**Formation energy and volume per atom in a set of crystals that contain niobium**

We calculated the formation energy and volume per atom of 16 crystals that contain niobium with r2SCAN+D3(BJ), using VASP 6.6.1, and the results are collected in the table.

| crystal | formation energy (eV/atom) | volume per atom (Å³) |
|---|---|---|
| TaNb3S8 (P-6m2) | −1.2649 | 19.524 |
| Nb2MoSnSe8 (Pmm2) | −0.6223 | 22.896 |
| NbW3Se7S (Pm) | −0.6238 | 20.728 |
| TaNbTe2SeS (P3m1) | −0.7598 | 24.011 |
| NbMoSe4 (Cm) | −0.8599 | 20.985 |
| NbAlAs2I2 (P2/m) | −0.2718 | 26.449 |
| TaNbW2SeS7 (Pm) | −1.0676 | 18.999 |
| TaNb3S8 (Imm2) | −1.2734 | 19.145 |
| NbW3Se4S4 (Pm) | −0.8735 | 19.572 |
| NbMo2Se3S3 (P3m1) | −0.9616 | 19.413 |
| NbW3Te8 (Pm) | −0.2105 | 25.699 |
| NbPS4 (Cm) | −0.6347 | 18.494 |
| Nb2W2SeS7 (Pm) | −1.0744 | 19.005 |
| NbPtTe4 (P2/m) | −0.3252 | 27.038 |
| TiNb2MoSe8 (Pmm2) | −0.9304 | 21.659 |
| TaNbW2S8 (Cm) | −1.1155 | 18.681 |

Of all the crystals listed, NbPtTe4 has the largest volume per atom (27.038 Å³) and NbPS4 the smallest (18.494 Å³). If we compare the formation energy with the volume per atom, we find that the two rise together for the most part. NbPS4 does not fit this tendency: its formation energy is higher than that of TaNb3S8 (P-6m2) (−0.6347 eV/atom against −1.2649 eV/atom), yet its volume per atom is smaller (18.494 Å³ against 19.524 Å³).